Films with (001) faces compared by band gap and electron affinity

The table below lists the band gap and electron affinity of 8 films with (001) faces, calculated with PBEsol in Quantum ESPRESSO.

```
crystal         crystal structure                     film  band gap (eV)  electron affinity (eV)
MnO2(001)                    Pnma                    9.3 Å            0.3                     6.1
SiGeN2O(001)                 P2_1                    4.8 Å            2.5                     4.1
PbF2(001)                       –   8 Å, Pb at the surface            4.4                     2.1
Zr3Ge2O10(001)                  –   8 Å, Ge at the surface            2.6                     4.4
BiPO4(001)                   Cmcm                   10.8 Å            3.9                     3.4
Ta2ZnO6(001)             P4_2/mnm                   18.3 Å            2.4                     4.7
KNaH2(001)                      –  11 Å, Na at the surface            2.8                     1.6
TaNO(001)                  P2_1/c                    7.7 Å            1.9                     5.1
```

The largest electron affinity belongs to MnO2(001), and the smallest to KNaH2(001). Crystals with a larger band gap mostly have a smaller electron affinity. PbF2(001) and KNaH2(001) go against this: PbF2(001) has a band gap of 4.4 eV and KNaH2(001) one of 2.8 eV, but the electron affinity is 2.1 eV for PbF2(001) and 1.6 eV for KNaH2(001), so that of PbF2(001) is larger.